### Computed isotopically pure lattice thermal conductivity at 300 K, density and Young's modulus across crystals that contain phosphorus

The table lists the isotopically pure lattice thermal conductivity at 300 K, density and Young's modulus of 10 crystals that contain phosphorus, calculated with PBEsol in VASP 6.6.1.

\begin{tabular}{lrrrr}
\hline
crystal & structure & lattice thermal conductivity at 300 K, single isotopes (W/(m K)) & density (g/cm³) & Young's modulus (GPa) \\
\hline
FeP2 & Pnnm & 81.11 & 5.30 & 390.4 \\
AlB3P4 & P-43m & 94.08 & 2.78 & 244.5 \\
AlGa2P3 & Imm2 & 48.27 & 3.55 & 126.4 \\
Al2GaAsP2 & Cm & 32.18 & 3.41 & 114.9 \\
Ga5As4P & Imm2 & 27.98 & 5.10 & 112.1 \\
CdSiP2 & I-42d & 12.41 & 4.01 & 104.2 \\
Al3Sb2P & Imm2 & 29.88 & 3.78 & 84.4 \\
In3AsP2 & P-4m2 & 27.38 & 5.06 & 78.7 \\
In3SbP2 & I-4m2 & 12.30 & 5.17 & 68.0 \\
Sr2PI & R-3m & 1.81 & 4.14 & 48.5 \\
\hline
\end{tabular}

At 390.4 GPa, the Young's modulus of FeP2 is the highest in the set, and at 48.5 GPa, that of Sr2PI is the lowest. The isotopically pure lattice thermal conductivity at 300 K and the Young's modulus mostly rise together across the table. Compare AlB3P4 with FeP2: the isotopically pure lattice thermal conductivity at 300 K is 94.08 W/(m K) against 81.11 W/(m K), while the Young's modulus is 244.5 GPa against 390.4 GPa, so AlB3P4 has the lower Young's modulus despite the higher isotopically pure lattice thermal conductivity at 300 K.